Crystals of space group R3m: formation energy and density

This table covers 10 crystals of space group R3m. It gives their formation energy and density, calculated with r2SCAN. The program was VASP.

| crystal | formation energy (eV/atom) | density (g/cm³) |
|---|---|---|
| Ti2CoRuSb2 | -0.5905 | 7.69 |
| Cd2Hg3Se2S3 | -0.4323 | 6.59 |
| AlAuSe2 | -0.4337 | 6.14 |
| ZnInAsTe | -0.4709 | 5.55 |
| In5As2P2N | -0.1928 | 5.39 |
| Zn3CdSe3S | -0.8300 | 5.14 |
| HfSi4C5 | -0.2417 | 5.11 |
| Zr2Si3Ge3C2 | 0.1682 | 4.72 |
| B7Sb3P4 | 0.0294 | 4.66 |
| Si8Ge5C | 0.1926 | 3.62 |

The formation energy is highest for Si8Ge5C, 0.1926 eV/atom, and lowest for Zn3CdSe3S, -0.8300 eV/atom. In most cases a higher density goes with a lower formation energy. This is a tendency, not a law. Compare Cd2Hg3Se2S3 and Zn3CdSe3S. The density of Cd2Hg3Se2S3 is higher: 6.59 g/cm³ against 5.14 g/cm³. But its formation energy is higher: -0.4323 eV/atom against -0.8300 eV/atom. Crystals that contain silicon: 3 entries, mean formation energy 0.0397 eV/atom. All others: mean formation energy -0.4173 eV/atom. Compare Zn3CdSe3S and HfSi4C5. Density: 5.14 g/cm³ and 5.11 g/cm³. Formation energy: -0.8300 eV/atom and -0.2417 eV/atom. Similar density, different formation energy.